Films that contain silicon and their work function, mean nearest-neighbour distance and density of states at the Fermi level

We calculated work function, mean nearest-neighbour distance and density of states at the Fermi level for 6 films that contain silicon with PBEsol, using the unnamed code, and put the results in the table below.

```
crystal             crystal structure                     film  work function (eV)  mean nearest-neighbour distance (Å)  DOS at the Fermi level (states/eV per atom)
NiSi(100)                        Pnma                   10.2 Å                 4.9                               2.2617                                         0.49
TiTaSi2(010)                        –  10 Å, Ta at the surface                 4.2                               2.4599                                         0.51
NiPtSiGe(100)                  Pmn2_1                   10.7 Å                 4.8                               2.3382                                         0.32
HfTi2TaSi4(010)                     –  10 Å, Hf at the surface                 3.9                               2.4751                                         0.72
Nb3W2Si5C10(11-20)                  –    8 Å, W at the surface                 4.7                               1.8967                                         0.37
NbSiC2(11-20)                       –   8 Å, Nb at the surface                 4.0                               1.9013                                         0.26
```

HfTi2TaSi4(010) has the largest mean nearest-neighbour distance here, 2.4751 Å. At the other end is Nb3W2Si5C10(11-20), with 1.8967 Å. In most cases, a crystal with a larger mean nearest-neighbour distance also has a higher density of states at the Fermi level. It doesn't hold for NiPtSiGe(100) compared with NiSi(100). Its mean nearest-neighbour distance is larger (2.3382 Å against 2.2617 Å), yet its density of states at the Fermi level, at 0.32 states/eV per atom, is lower than that of NiSi(100), at 0.49 states/eV per atom. The mean nearest-neighbour distance of TiTaSi2(010) is 2.4599 Å, that of HfTi2TaSi4(010) is 2.4751 Å, so hardly any difference. Their density of states at the Fermi level, though, is 0.51 states/eV per atom versus 0.72 states/eV per atom.